For 7 crystals that contain hafnium we calculated the minimum direct gaps with rev-vdW-DF2, using VASP. The results are collected in the table below. Structural relaxation had been performed separately, using PBE+D3(BJ), before the properties were calculated. The mean atomic mass is not a calculated quantity but follows directly from the chemical formula.

| crystal | mean atomic mass (u) | minimum direct gap (eV) |
|---|---|---|
| Hf3TiS8 (P2/m) | 70 | 0.4 |
| HfPtSe2S2 (P2/m) | 99 | 0.6 |
| HfSnSe4 (P-3m1) | 102 | 0.9 |
| ZrHfSeS5 (Pm) | 64 | 0.9 |
| Hf2SeS3 (P3m1) | 89 | 1.3 |
| HfSe2 (CdI2 type) | 112 | 1.3 |
| ZrHfSnS6 (P3m1) | 65 | 1.5 |

The largest minimum direct gap in the table is that of ZrHfSnS6 (1.5 eV), and the smallest is that of Hf3TiS8 (0.4 eV). Within this set, the minimum direct gap does not vary with the mean atomic mass in any systematic way. A similar mean atomic mass does not imply a similar minimum direct gap: ZrHfSeS5 and ZrHfSnS6, at 64 u and 65 u, have minimum direct gaps of 0.9 eV and 1.5 eV respectively.